For 10 crystals of space group P4/mmm that contain hydrogen I calculated the band gap and mean nearest-neighbour distance with PBEsol, using Quantum ESPRESSO, and the following table sets out the results. I have included the mean atomic mass, but it was not calculated in the same sense as the other columns. It comes from the formula alone.

```
crystal   band gap (eV)  mean nearest-neighbour distance (Å)  mean atomic mass (u)
ZrTiH4             0.00                                 1.94                 23.85
HfTiH4             0.00                                 1.94                 38.40
Mg2AgH3O           0.00                                 2.01                 25.07
TiNbH4             0.00                                 1.91                 24.13
InH2F              0.00                                 1.95                 33.96
LiCdH2             0.00                                 2.09                 30.34
Cs2KTeH            1.55                                 3.04                 86.71
Na2HI              2.70                                 2.99                 43.47
Li2HI              2.81                                 2.66                 35.45
K2HF               3.92                                 2.69                 24.55
```

- As a rough rule, the larger the mean nearest-neighbour distance, the larger the band gap, with some exceptions.
- Not every pair fits. For Cs2KTeH and Li2HI the mean nearest-neighbour distance is 3.04 Å and 2.66 Å, the band gap 1.55 eV and 2.81 eV, so Cs2KTeH has the smaller band gap in spite of its larger mean nearest-neighbour distance.
- At one end of the range in mean nearest-neighbour distance stands Cs2KTeH with 3.04 Å, at the other TiNbH4 with 1.91 Å.